Consider the 13 crystals of space group Imm2 in the table below, whose band gaps have been obtained from rSCAN calculations run in GPAW 26.7.0. The calculations were done on structures relaxed beforehand with a separate method, PBEsol. Unlike the other columns, the mean atomic mass needs no calculation of this kind, since it follows from the formula.

\begin{tabular}{lrr}
\hline
crystal & band gap (eV) & mean atomic mass (u) \\
\hline
SiC & 0.423 & 20.05 \\
Al2GaP3 & 1.917 & 36.10 \\
Al3As2P & 1.773 & 43.63 \\
SrTi2PbO6 & 2.444 & 48.65 \\
SiGe & 0.199 & 50.36 \\
AlGaInP3 & 1.835 & 50.74 \\
Si3Sn2C & 0.000 & 55.61 \\
Ga3As2P & 1.441 & 65.00 \\
AlGa2As3 & 1.392 & 65.20 \\
MgCd2SeS2 & 2.061 & 65.37 \\
AlGaTlP3 & 1.301 & 65.67 \\
AlGaInAs3 & 0.973 & 72.72 \\
In3As2P & 0.377 & 87.55 \\
\hline
\end{tabular}

The band gap is largest for SrTi2PbO6, at 2.444 eV, and smallest for Si3Sn2C, at 0.000 eV. The mean atomic mass does not follow the band gap in any obvious way here. The 3 crystals that contain silicon have a mean band gap of 0.207 eV, while the others average 1.551 eV.